Effective electron mass and band gap of crystals that contain gold

The effective electron mass and band gap of 17 crystals that contain gold were calculated with GPAW at the PBE level and are collected in the table. Unlike the other columns, the mean atomic mass comes straight from the formula rather than from the calculations.

| crystal | structure | electron mass (mₑ) | band gap (eV) | mean atomic mass (u) |
|---|---|---|---|---|
| AgAuAs2O6 | C2/c | 0.84 | 1.73 | 55.1 |
| AlAuC2N4 | C2/m | 0.73 | 2.07 | 38.0 |
| AgAu3As4O12 | C2 | 0.72 | 1.57 | 59.5 |
| Na2YAuF6 | Fm-3m | 0.62 | 0.81 | 44.6 |
| Li5AuCl6 | R3 | 0.60 | 2.69 | 37.0 |
| CuAu2TeS3I | Cm | 0.56 | 0.61 | 101.0 |
| GaCo4AuS8 | F-43m | 0.49 | 0.52 | 54.2 |
| Na3Ag3Au2Se4 | Cm | 0.45 | 0.63 | 91.9 |
| K8Ag2Au2BiSb3 | Cm | 0.39 | 1.08 | 93.5 |
| LiAuTe | Fddd | 0.38 | 1.26 | 110.5 |
| CsRbAu6S4 | Cm | 0.36 | 1.43 | 127.4 |
| Na2AuBr2Cl | P3m1 | 0.35 | 1.24 | 73.0 |
| RbNaAu6S4 | Cm | 0.35 | 1.04 | 118.2 |
| TlAu3S2 | C2/m | 0.26 | 0.76 | 143.2 |
| Rb5AuSe3 | P-62m | 0.25 | 0.63 | 95.7 |
| AuBS2 | I-42d | 0.21 | 1.34 | 68.0 |
| Al2Au2TeSe3 | C2 | 0.13 | 0.91 | 101.6 |

The effective electron mass generally runs against the mean atomic mass: where one is higher, the other is usually smaller. The tendency does not hold for LiAuTe against AuBS2: the mean atomic mass is higher for LiAuTe (110.5 u against 68.0 u), whereas its effective electron mass is larger (0.38 mₑ against 0.21 mₑ).

AgAuAs2O6 and GaCo4AuS8 are close in mean atomic mass, 55.1 u against 54.2 u, but not in effective electron mass, 0.84 mₑ against 0.49 mₑ. Averaged over the 3 crystals that contain selenium, the effective electron mass is 0.28 mₑ. For the others it is 0.49 mₑ. At the top end, AgAuAs2O6 reaches an effective electron mass of 0.84 mₑ, and at the bottom end Al2Au2TeSe3 has 0.13 mₑ.